### Table of volume per atom and lattice parameter b for crystals of space group P2/m that contain sulfur

This page collects the volume per atom and lattice parameter b of 6 crystals of space group P2/m that contain sulfur, as calculated with PBEsol in Quantum ESPRESSO. The mean atomic mass was worked out from the formula of each crystal, not from the calculations.

| crystal | volume per atom (Å³) | b (Å) | mean atomic mass (u) |
|---|---|---|---|
| TaVS5 | 19.621 | 4.641 | 56.03 |
| Cd3SeS2 | 20.646 | 3.873 | 80.05 |
| FeSeS | 14.512 | 3.449 | 55.63 |
| Li2ZrNiS4 | 16.483 | 3.443 | 36.50 |
| Li2HfNiS4 | 16.378 | 3.435 | 47.41 |
| Li2TiNiS4 | 15.188 | 3.359 | 31.09 |

There is a general tendency here: where the mean atomic mass is higher, the lattice parameter b is usually larger as well. Comparing Cd3SeS2 and TaVS5 shows an exception. The mean atomic mass is higher for Cd3SeS2 (80.05 u) than for TaVS5 (56.03 u). The lattice parameter b, however, is smaller for Cd3SeS2 (3.873 Å) than for TaVS5 (4.641 Å).

The lattice parameter b ranges from 3.359 Å for Li2TiNiS4 up to 4.641 Å for TaVS5. The series Li2TiNiS4 3.359 Å, Li2ZrNiS4 3.443 Å, Li2HfNiS4 3.435 Å changes a single element down a group, but the lattice parameter b does not move in one direction along it. Taking only the 3 crystals that contain nickel, the mean lattice parameter b is 3.412 Å. For the others it is 3.988 Å.